Using r2SCAN in VASP, we calculated the volumes per atom of 11 crystals of space group Imma, and the results are listed below. Mean atomic mass needs no calculation of the crystal. It is fixed by the formula.

```
crystal,mean atomic mass (u),volume per atom (Å³)
Si2SnN4,33.0,9.87
TiNbC2,41.2,10.74
TiNbN2,42.2,10.15
Zr3NbN4,52.8,11.73
AlCoGe,52.8,14.50
AlCuRu,63.9,12.91
Ba2Ta2O7,68.1,14.86
NbCrMo,80.3,15.44
In2AsP,83.9,21.91
MoSnSe4,88.4,25.78
HfSnTe2S2,102.8,28.09
```

Crystals with a larger volume per atom tend to have a higher mean atomic mass as well, though there are exceptions. Exceptions exist. For TiNbC2, the volume per atom is 10.74 Å³ and the mean atomic mass 41.2 u, for TiNbN2 they are 10.15 Å³ and 42.2 u, so the volume per atom of TiNbC2 is larger while its mean atomic mass is lower. For volume per atom, the extremes are HfSnTe2S2 (28.09 Å³), with the largest value, and Si2SnN4 (9.87 Å³), with the smallest value. On average, the volume per atom is 10.58 Å³ for the 3 crystals that contain nitrogen, and 18.03 Å³ for the others.